Calculated data: elastic constant C13, elastic constant C33, density and elastic constant C12 of 9 crystals of space group P-4m2. Method: LDA. Program: SIESTA.

| crystal | C13 (GPa) | C33 (GPa) | density (g/cm³) | C12 (GPa) |
|---|---|---|---|---|
| B2AsN | 107.43 | 460.37 | 4.93 | 48.39 |
| Ni2NCl | 124.35 | 315.72 | 5.80 | 37.97 |
| B2SbAs | 64.55 | 231.03 | 5.79 | 21.20 |
| Ga2SbAs | 44.13 | 95.81 | 5.51 | 24.48 |
| Al2SbAs | 48.34 | 95.58 | 4.06 | 26.40 |
| GaAlSb2 | 41.04 | 85.14 | 4.96 | 22.36 |
| Cd2SeS | 57.99 | 76.54 | 5.42 | 43.04 |
| FeCoTe2 | 29.64 | 65.98 | 7.63 | 40.56 |
| MgCdSe2 | 48.06 | 63.05 | 4.59 | 36.32 |

The highest density is that of FeCoTe2, at 7.63 g/cm³. The lowest density is that of Al2SbAs, at 4.06 g/cm³. No clear trend connects elastic constant C33 with density for these crystals. Down one group: B2SbAs 5.79 g/cm³, Al2SbAs 4.06 g/cm³, Ga2SbAs 5.51 g/cm³. The density does not change in one direction. Similar elastic constant C33 does not mean similar density here. Ga2SbAs and Al2SbAs have 95.81 GPa and 95.58 GPa, but 5.51 g/cm³ and 4.06 g/cm³.